The Young's modulus, formation energy and mean nearest-neighbour distance of 10 crystals of space group I4/mmm are given below. These values come from calculations with PET-MAD-S 1.6 in UPET.

| crystal | Young's modulus (GPa) | formation energy (eV/atom) | mean nearest-neighbour distance (Å) |
|---|---|---|---|
| LuYCl2F4 | 70.6 | −3.80 | 2.245 |
| Lu2Sc2AsP3 | 166.1 | −1.74 | 2.716 |
| Rb2CdI4 | 10.4 | −1.41 | 3.158 |
| Y2AlIn5 | 80.9 | −0.50 | 3.205 |
| MoSi2 | 413.5 | −0.47 | 2.571 |
| Li2InPb | 39.0 | −0.33 | 2.970 |
| NbV2Mo2C5 | 351.4 | −0.31 | 2.091 |
| NaLi2Si | 54.5 | −0.12 | 2.812 |
| ZnAg3Pt4 | 132.5 | −0.12 | 2.788 |
| InAu8Pd4Bi3 | 29.0 | −0.09 | 2.867 |

A tendency appears when we sort by the Young's modulus. As the Young's modulus becomes higher, the mean nearest-neighbour distance mostly becomes smaller. An example against the trend is Y2AlIn5 compared with InAu8Pd4Bi3. With 80.9 GPa against 29.0 GPa, Y2AlIn5 has the higher Young's modulus. Its mean nearest-neighbour distance, however, is larger: 3.205 Å against 2.867 Å. Of the crystals in the table, 3 contain indium. Their average Young's modulus is 49.6 GPa. For the remaining crystals the average is 171.3 GPa. Look at the column for the Young's modulus. Its largest entry, 413.5 GPa, is that of MoSi2. Its smallest entry, 10.4 GPa, is that of Rb2CdI4.

We should keep one limit in mind. The calculations say nothing about whether each crystal can be made. Some are purely theoretical.